Using PET-MAD-S 1.6 in UPET, we obtained the density and maximum zone-centre phonon frequency without LO shift of 14 crystals of space group P3m1 that contain nitrogen. The table shows them. Mean atomic masses are taken from the formula alone.

| crystal | mean atomic mass (u) | density (g/cm³) | max. phonon at Γ, no LO shift (cm⁻¹) |
|---|---|---|---|
| ScAlBiN3 | 54 | 7.472 | 628 |
| Sc4AlBN6 | 25 | 3.346 | 1209 |
| Al6SbN5 | 29 | 3.772 | 827 |
| W2MoN3 | 84 | 11.816 | 728 |
| Al6AsN5 | 26 | 3.474 | 832 |
| Al2Ga4As3N3 | 50 | 5.095 | 753 |
| TaMo2CN2 | 69 | 10.891 | 683 |
| YGa2B3N6 | 29 | 5.025 | 1181 |
| Al6PN5 | 22 | 3.116 | 828 |
| Zr2HfCN2 | 67 | 9.023 | 566 |
| YSc4BN6 | 30 | 3.677 | 1181 |
| Al2GaSb2N | 64 | 4.703 | 590 |
| ZnSiN2 | 30 | 4.835 | 1021 |
| VWCN | 65 | 11.196 | 674 |

Sc4AlBN6 has the highest maximum zone-centre phonon frequency without LO shift, 1209 cm⁻¹. Zr2HfCN2 has the lowest maximum zone-centre phonon frequency without LO shift, 566 cm⁻¹. In most cases, a higher mean atomic mass goes with a lower maximum zone-centre phonon frequency without LO shift.

Compare W2MoN3 with Al2GaSb2N. The mean atomic mass of W2MoN3 is higher, at 84 u against 64 u. But its maximum zone-centre phonon frequency without LO shift is higher, at 728 cm⁻¹ against 590 cm⁻¹. On average, the maximum zone-centre phonon frequency without LO shift is 1190 cm⁻¹ for the 3 crystals that contain boron. For the rest, it is 739 cm⁻¹. In the series Al6PN5 828 cm⁻¹, Al6AsN5 832 cm⁻¹, Al6SbN5 827 cm⁻¹, one element moves down its group. The maximum zone-centre phonon frequency without LO shift does not change in one direction.